Results for crystals of space group Pmm2: band gap and effective hole mass

The table lists the band gap and effective hole mass of 18 crystals of space group Pmm2, which we calculate with PBE in CP2K. All structures have already been relaxed with PBEsol, and we use them as they are.

```
crystal         band gap (eV)  hole mass (mₑ)
AlGa5As3P3              1.297             0.2
Cs2Pb2IBr2Cl3           1.488             0.2
ZrHf3S8                 0.721             0.4
SrZrTiPbO6              2.257             0.5
ZrTiGePbO6              1.764             0.7
NaLiMn2O4               1.185             0.9
SrTi2PbO6               1.980             0.9
Ba3Ti2SnO9              2.234             1.1
TaPb2BiO6               1.290             1.3
Zr2HfSiO8               1.760             1.3
KLaTi2O6                1.804             1.4
CsLiTa2O6               2.827             1.4
KLaHf2O6                3.599             1.7
Hf3Si2GeSn2O16          2.120             1.7
ZrHfGe2O8               1.132             1.7
Ta2NbSbO10              0.813             1.8
HfTi2SiO8               1.674             1.9
SrMgHfPbO6              1.479             2.0
```

The effective hole mass does not follow the band gap in any clear way in this set.